**Distance to the site's neighbours, change in volume per atom and substitution energy for a set of molybdenum-doped crystals**

In the following table, 14 molybdenum-doped crystals are compared by their distance to the site's neighbours, change in volume per atom and substitution energy, each value calculated with r2SCAN in VASP 6.6.1.

```json
[
  {"crystal": "Hf2S", "crystal structure": "P6_3/mmc", "defect": "Mo-doped, cell of 24 atoms", "mean distance to neighbours (Å)": 2.4964, "change in volume (%)": -1.6, "substitution energy (eV)": 2.11},
  {"crystal": "Sr3V2O8", "crystal structure": "R-3m", "defect": "Mo-doped, cell of 26 atoms", "mean distance to neighbours (Å)": 1.8164, "change in volume (%)": 2.1, "substitution energy (eV)": 3.30},
  {"crystal": "ZrTa4C5", "crystal structure": "R-3m", "defect": "Mo-doped, cell of 40 atoms", "mean distance to neighbours (Å)": 2.2763, "change in volume (%)": -1.1, "substitution energy (eV)": 2.57},
  {"crystal": "Cu3SbSe4", "crystal structure": "I-42m", "defect": "Mo-doped, cell of 32 atoms", "mean distance to neighbours (Å)": 2.3856, "change in volume (%)": -1.4, "substitution energy (eV)": -0.17},
  {"crystal": "HfW2", "crystal structure": "cubic Laves", "defect": "Mo-doped, cell of 24 atoms", "mean distance to neighbours (Å)": 2.6759, "change in volume (%)": -0.1, "substitution energy (eV)": 0.03},
  {"crystal": "MgCr5Se8", "crystal structure": "F-43m", "defect": "Mo-doped, cell of 28 atoms", "mean distance to neighbours (Å)": 2.4901, "change in volume (%)": 0.9, "substitution energy (eV)": 1.65},
  {"crystal": "HfB2", "crystal structure": "P6/mmm", "defect": "Mo-doped, cell of 24 atoms", "mean distance to neighbours (Å)": 2.4838, "change in volume (%)": -1.6, "substitution energy (eV)": 2.41},
  {"crystal": "Au", "crystal structure": "fcc", "defect": "Mo-doped, cell of 27 atoms", "mean distance to neighbours (Å)": 2.9033, "change in volume (%)": 0.2, "substitution energy (eV)": 1.34},
  {"crystal": "W3Si5Ge", "crystal structure": "Fmm2", "defect": "Mo-doped, cell of 27 atoms", "mean distance to neighbours (Å)": 2.6262, "change in volume (%)": 0.0, "substitution energy (eV)": -0.51},
  {"crystal": "ZrHf3N4", "crystal structure": "P4/mmm", "defect": "Mo-doped, cell of 32 atoms", "mean distance to neighbours (Å)": 2.2852, "change in volume (%)": -1.0, "substitution energy (eV)": 3.08},
  {"crystal": "ZrCr2", "crystal structure": "cubic Laves", "defect": "Mo-doped, cell of 24 atoms", "mean distance to neighbours (Å)": 2.9296, "change in volume (%)": -1.8, "substitution energy (eV)": 0.28},
  {"crystal": "TaW3Si8", "crystal structure": "P4/mmm", "defect": "Mo-doped, cell of 24 atoms", "mean distance to neighbours (Å)": 2.6345, "change in volume (%)": 0.0, "substitution energy (eV)": -0.40},
  {"crystal": "HfTi3C2N2", "crystal structure": "P4/mmm", "defect": "Mo-doped, cell of 32 atoms", "mean distance to neighbours (Å)": 2.2284, "change in volume (%)": 0.0, "substitution energy (eV)": 2.39},
  {"crystal": "InN", "crystal structure": "wurtzite", "defect": "Mo-doped, cell of 36 atoms", "mean distance to neighbours (Å)": 2.0038, "change in volume (%)": -0.1, "substitution energy (eV)": 0.66}
]
```

With 2.1 %, Mo-doped Sr3V2O8 shows the largest change in volume per atom of the set, whereas Mo-doped ZrCr2, at -1.8 %, shows the smallest change in volume per atom. Within this set, the distance to the site's neighbours and the change in volume per atom do not follow each other in any clear way. Taken on their own, the 3 crystals that contain zirconium give a mean change in volume per atom of -1.3 %, against -0.1 % for the rest. For Mo-doped MgCr5Se8, the distance to the site's neighbours is 2.4901 Å and the change in volume per atom is 0.9 %. For Mo-doped HfB2, the distance to the site's neighbours is nearly the same at 2.4838 Å, while the change in volume per atom is clearly different at -1.6 %.

Here the defects carry no charge, and their energies are taken with the pure elements as the source and sink of atoms.